## Results for crystals that contain nitrogen: density, mean nearest-neighbour distance and minimum direct gap

The values in this table come from BLYP calculations in VASP and cover the density, mean nearest-neighbour distance and minimum direct gap of 13 crystals that contain nitrogen.

```
crystal,density (g/cm³),mean nearest-neighbour distance (Å),minimum direct gap (eV)
MgCN2 (R-3m),2.344,1.483,4.68
Al4CN2O (I-42m),3.021,1.931,2.80
B2PN (P3m1),3.035,1.716,1.20
BN (zinc blende),3.401,1.579,8.81
Sc3AlN4 (P4/mmm),4.044,2.144,0.29
MgZrN2 (P3m1),4.520,2.110,2.97
YScAlN3 (Imm2),4.639,2.181,1.35
Sc4InN5 (I4/mmm),4.956,2.260,0.38
Al2GaN3 (P-3m1),5.037,2.073,3.49
ZrZnN2 (P3m1),5.903,2.079,2.50
AgPN2 (I-42d),5.949,1.863,2.54
ZrCdN2 (P3m1),6.529,2.235,1.10
Zr3Hf3N8 (R-3m),7.850,2.154,1.03
```

- BN has the largest minimum direct gap in the table, at 8.81 eV, and Sc3AlN4 the smallest, at 0.29 eV.
- A larger minimum direct gap tends to go with a smaller mean nearest-neighbour distance in this table.
- MgZrN2 departs from this tendency: its minimum direct gap is larger than that of B2PN (2.97 eV against 1.20 eV), yet its mean nearest-neighbour distance is larger (2.110 Å against 1.716 Å).
- The comparison of ZrCdN2 with Sc3AlN4 gives another counterexample. Although ZrCdN2 has the larger minimum direct gap of the two (1.10 eV against 0.29 eV), its mean nearest-neighbour distance is larger than that of Sc3AlN4, at 2.235 Å against 2.144 Å.
- The 3 crystals that contain scandium have a mean minimum direct gap of 0.67 eV, the others a mean of 3.11 eV.

Volumes from BLYP tend to come out slightly above measured values, which makes the densities slightly too low.